Calculated maximum atomic spin moments of crystals of three elements

Using SIESTA at the revPBE level, we calculated the maximum atomic spin moments of 9 crystals of three elements. The results are tabulated below. Before these calculations, all structures had been relaxed with PBE. The mean atomic mass column is taken from the formula rather than from the calculations.

| crystal | structure | max. spin moment of an atom (μB) | mean atomic mass (u) |
|---|---|---|---|
| MnFe6Co | P4/mmm | 2.4 | 56.12 |
| MnFeB8 | P2/m | 0.6 | 19.73 |
| CaCo2P2 | I4/mmm | 0.6 | 43.98 |
| LaMn2Si2 | I4/mmm | 2.0 | 60.99 |
| MnFe6Co | I4/mmm | 2.3 | 56.12 |
| VMnP2 | P-3m1 | 1.9 | 41.96 |
| Mn2TeSe | P-6m2 | 4.1 | 79.11 |
| NbVO4 | Imm2 | 1.6 | 34.64 |
| NiWO4 | P2/c | 1.6 | 51.09 |

As a rule, though not in every case, the mean atomic mass is higher where the maximum atomic spin moment is larger. For NbVO4 and CaCo2P2 the pattern is reversed: NbVO4 has the larger maximum atomic spin moment (1.6 μB vs 0.6 μB) but the lower mean atomic mass (34.64 u vs 43.98 u). Averaged over the 6 crystals that contain manganese, the maximum atomic spin moment is 2.2 μB. The remaining crystals average 1.3 μB.